The volume per atom and density of crystals of two elements

The table below lists the volume per atom and density of 8 crystals of two elements. All values were calculated with PBE in VASP 6.6.1.

| crystal | structure | volume per atom (Å³) | density (g/cm³) |
|---|---|---|---|
| Si3C4 | Im-3m | 9.5 | 3.3 |
| TiO2 | Pc | 10.7 | 4.1 |
| Si4P | Im-3m | 17.0 | 2.8 |
| Ge4P3 | Pm-3m | 19.5 | 4.7 |
| CeC | zinc blende | 20.7 | 6.1 |
| InAg | CsCl type | 21.6 | 8.5 |
| BiAs | CsCl type | 25.2 | 9.3 |
| MgTe4 | P-43m | 32.6 | 5.5 |

Of all the crystals in the table, BiAs has the highest density, 9.3 g/cm³, and Si4P has the lowest, 2.8 g/cm³. There is a tendency here: a larger volume per atom usually goes along with a higher density.

Here is one case that does not fit: the volume per atom is 32.6 Å³ for MgTe4 and 21.6 Å³ for InAg, while the density is 5.5 g/cm³ for MgTe4 and 8.5 g/cm³ for InAg, so MgTe4 has the lower density of the two. Density is the mean atomic mass divided by the volume per atom. With the mass in u and the volume in Å³, multiplying by 1.6605 gives the density in g/cm³.